**Crystals that contain sodium: band gap and mean nearest-neighbour distance**

The band gap and mean nearest-neighbour distance given here for 17 crystals that contain sodium are computed values. They come from PBE calculations carried out with the unnamed code. The mean atomic mass is given for reference. It is obtained from the formula, not from the calculations.

| crystal | mean atomic mass (u) | band gap (eV) | mean nearest-neighbour distance (Å) |
|---|---|---|---|
| Na2SiO3 (Cmc2_1) | 20 | 3.87 | 1.86 |
| NaAl2CuO4 (P-6m2) | 26 | 0.00 | 1.94 |
| Na3TaSe4 (I-43m) | 71 | 1.65 | 2.67 |
| NaBe2BO3F2 (R32) | 15 | 5.60 | 1.59 |
| Na3LiAl4O8 (C2) | 19 | 3.80 | 1.88 |
| NaAu4Sb2 (R-3m) | 151 | 0.00 | 2.86 |
| Na2Nb2Te3O3 (R3m) | 66 | 0.00 | 2.50 |
| Na5Li2AgO4 (C2/m) | 25 | 1.08 | 2.15 |
| NaSn2As2 (C2/m) | 82 | 0.00 | 2.80 |
| NaHO (Cmcm) | 13 | 2.83 | 1.43 |
| Na3VO4 (I-42m) | 23 | 3.83 | 1.95 |
| Na6ZnAlSn (Cm) | 39 | 0.00 | 2.97 |
| KNaH2Se2 (Pm) | 37 | 2.28 | 1.98 |
| Na2Se (antifluorite) | 42 | 2.01 | 2.97 |
| Ba3NaRu2O9 (P6_3/mmc) | 52 | 0.00 | 2.15 |
| NaInTeS (Pmm2) | 74 | 0.00 | 2.79 |
| Na5In3O4 (P2) | 44 | 0.00 | 2.15 |

Sorting by mean nearest-neighbour distance roughly sorts the crystals by mean atomic mass as well. Where the mean nearest-neighbour distance is larger, the mean atomic mass is usually higher. An example against the trend is Na6ZnAlSn. Its mean nearest-neighbour distance of 2.97 Å exceeds the 2.67 Å of Na3TaSe4. Its mean atomic mass of 39 u is nonetheless lower than that of Na3TaSe4, which is 71 u.

Whether every crystal listed here can be made is not shown by these calculations. Some are known only on paper.